Results for crystals that contain nitrogen: formation energy, effective electron mass and mean nearest-neighbour distance

This table holds calculated formation energy, effective electron mass and mean nearest-neighbour distance for 11 crystals that contain nitrogen. The calculations were done in VASP at the rev-vdW-DF2 level. The mean atomic mass column needs no calculation, since it follows from the formula alone.

```
crystal	structure	mean atomic mass (u)	formation energy (eV/atom)	electron mass (mₑ)	mean nearest-neighbour distance (Å)
Ge2NF	Pmn2_1	45	-0.7085	0.246	2.058
Mg2SiSnN4	I-4	31	-0.8808	0.259	1.892
AlGa2BN4	P-6m2	29	-0.1977	0.320	1.767
GaBN2	Pmm2	27	-0.5043	0.471	1.562
YGa2BN4	P3m1	37	-0.4874	0.526	1.839
AlB4P2N3	Cm	17	-0.5313	0.559	1.576
GaB3N4	Imm2	20	-0.6862	0.579	1.508
AlPN2	C2/m	21	-0.6317	0.586	1.718
GaB2N3	C2/m	22	-0.7458	0.597	1.499
AlB2N3	C2/m	15	-1.0325	0.636	1.499
ScAlBN3	P3m1	21	-0.9385	0.772	1.805
```

In most cases, the crystals with a higher mean atomic mass are those with a smaller effective electron mass. The tendency does not hold for GaB2N3 and AlB4P2N3. With 22 u against 17 u, GaB2N3 has the higher mean atomic mass, but with 0.597 mₑ against 0.559 mₑ, its effective electron mass is larger. YGa2BN4 and AlGa2BN4 form a further exception. Of the two, YGa2BN4 has the higher mean atomic mass, 37 u versus 29 u for AlGa2BN4. Its effective electron mass, however, is larger: 0.526 mₑ for YGa2BN4 and 0.320 mₑ for AlGa2BN4. The effective electron mass ranges from 0.246 mₑ for Ge2NF to 0.772 mₑ for ScAlBN3.